**Minimum direct gap and surface energy of films with (010) faces that contain oxygen**

The minimum direct gap and surface energy reported here for 13 films with (010) faces that contain oxygen are calculated values. I obtained them with LDA, as implemented in SIESTA, and list them in the table.

```
crystal       crystal structure    film  minimum direct gap (eV)  surface energy (J/m²)
SnSiO4(010)                Cmmm   6.4 Å                      1.5                   1.33
HfO2(010)                P2_1/c   7.8 Å                      2.2                   3.12
Cd2SnO4(010)               Pbam  10.0 Å                      0.7                   1.32
SrW2O6(010)                C2/m   4.4 Å                      2.8                   1.46
LiGaO2(010)              Pna2_1   9.6 Å                      2.9                   1.64
MgZnO2(010)                  Cm   8.2 Å                      2.2                   1.63
Mg4CdO5(010)               Immm   8.6 Å                      2.3                   1.05
TaVO5(010)               P2_1/m   5.6 Å                      2.1                   0.77
Ca2SnO4(010)               Pbam   9.7 Å                      2.7                   1.58
ZrHf3O8(010)               Cmmm  10.4 Å                      2.8                   1.48
GeSnO4(010)                Cmmm  10.0 Å                      0.8                   1.44
ZrHfO4(010)                  Pc  15.1 Å                      3.5                   2.25
K2PdO2(010)                Immm   7.9 Å                      0.4                   0.77
```

- The mean surface energy is 2.28 J/m² among the 3 crystals that contain hafnium and 1.30 J/m² among those that do not.
- On the whole, the surface energy rises with the minimum direct gap: where the minimum direct gap is larger, the surface energy is mostly higher too.
- An exception is SrW2O6(010): its minimum direct gap of 2.8 eV is larger than that of HfO2(010) (2.2 eV), but its surface energy is lower, 1.46 J/m² compared with 3.12 J/m².
- I also find the opposite behaviour for Mg4CdO5(010) and GeSnO4(010), where the larger minimum direct gap belongs to Mg4CdO5(010) (2.3 eV, compared with 0.8 eV for GeSnO4(010)) but the surface energy of Mg4CdO5(010), 1.05 J/m², is lower than the 1.44 J/m² obtained for GeSnO4(010).